Using Quantum ESPRESSO with PBE, we calculated the lattice parameter c, density and band gap for 6 crystals of space group P4bm. The table shows what came out.

```json
[
  {"crystal": "Ba2TiSi2O8", "c (Å)": 5.313, "density (g/cm³)": 4.26, "band gap (eV)": 3.861},
  {"crystal": "Ba2HfSi2O8", "c (Å)": 5.265, "density (g/cm³)": 5.18, "band gap (eV)": 4.464},
  {"crystal": "Sr2HfSi2O8", "c (Å)": 5.065, "density (g/cm³)": 4.67, "band gap (eV)": 3.889},
  {"crystal": "Sr2TiSi2O8", "c (Å)": 5.096, "density (g/cm³)": 3.68, "band gap (eV)": 4.015},
  {"crystal": "Sr2ZrSi2O8", "c (Å)": 5.083, "density (g/cm³)": 3.88, "band gap (eV)": 3.957},
  {"crystal": "Ba2ZrSi2O8", "c (Å)": 5.267, "density (g/cm³)": 4.44, "band gap (eV)": 4.485}
]
```

In this table the band gap and the lattice parameter c are not related in any clear way. The series Sr2TiSi2O8 5.096 Å, Sr2ZrSi2O8 5.083 Å, Sr2HfSi2O8 5.065 Å swaps one element for the next one down its group, and each step lowers the lattice parameter c. PBE usually gives volumes slightly larger than measured ones, and so densities that are slightly too low.